Minimum direct gap and electron affinity of films that contain antimony: calculated values

The table lists the calculated minimum direct gap and electron affinity of 11 films that contain antimony. All values were obtained with HSE06 in VASP. The crystal structures were relaxed beforehand with r2SCAN.

```
crystal,crystal structure,film,minimum direct gap (eV),electron affinity (eV)
Al2SbAs(11-20),P3m1,8.4 Å,2.1,3.56
AlGa2SbAs2(11-20),P3m1,6.2 Å,1.0,4.62
BeSnSb2(110),I-42d,19.2 Å,0.8,4.37
GaHgSbTe(11-20),R3m,8.9 Å,1.5,3.84
Al2GaSb3(11-20),P3m1,6.5 Å,1.0,4.62
GaIn2Sb3(010),Imm2,20.3 Å,0.8,3.97
GaSb(110),zinc blende,6.6 Å,1.1,4.31
PtSbAs(001),P2_13,6.2 Å,0.7,4.51
Al4SbAsP2(11-20),R3m,4.1 Å,2.7,3.44
Al4GaSb2As3(11-20),R3m,6.2 Å,0.8,4.75
Al3Ga2Sb5(11-20),R3m,8.7 Å,1.8,3.83
```

The electron affinity and the minimum direct gap tend to move in opposite directions: where the electron affinity is larger, the minimum direct gap is mostly smaller. Compared with BeSnSb2(110), AlGa2SbAs2(11-20) has a larger electron affinity (4.62 eV against 4.37 eV) but a minimum direct gap that is larger (1.0 eV against 0.8 eV). This pair runs against the tendency.